For 9 crystals of space group Cm we have calculated the minimum direct gaps with HSE06@PBE, using GPAW, and the results are collected in the following table. The crystal structures had been relaxed beforehand with another method, PBE. The mean atomic mass in the table is not a result of the calculations. It follows directly from the formula.

```
crystal       minimum direct gap (eV)  mean atomic mass (u)
Ga3InN4                         1.949                    48
GeSnTe2                         0.740                   112
Al3Ga2Sb3As2                    1.013                    74
GeSnS2                          0.333                    64
MgZn3Cd2O6                      2.094                    45
Al2InBN4                        2.853                    29
GeSnSe2                         0.279                    87
Al2GaN3                         4.469                    28
Cd4Se3S                         1.387                    90
```

The minimum direct gap spans a range from 0.279 eV for GeSnSe2 up to 4.469 eV for Al2GaN3. A larger minimum direct gap mostly goes together with a lower mean atomic mass in this table, although some crystals depart from this. Cd4Se3S is an exception: its minimum direct gap is larger than that of GeSnS2 (1.387 eV against 0.333 eV), yet its mean atomic mass is higher, 90 u against 64 u. Taking the 3 crystals that contain nitrogen on their own, we find a mean minimum direct gap of 3.090 eV. For the remaining crystals the mean is 0.974 eV. The series GeSnS2 0.333 eV, GeSnSe2 0.279 eV, GeSnTe2 0.740 eV differs in one element only, which descends through one group of the periodic table. Along it the minimum direct gap does not move steadily up or down.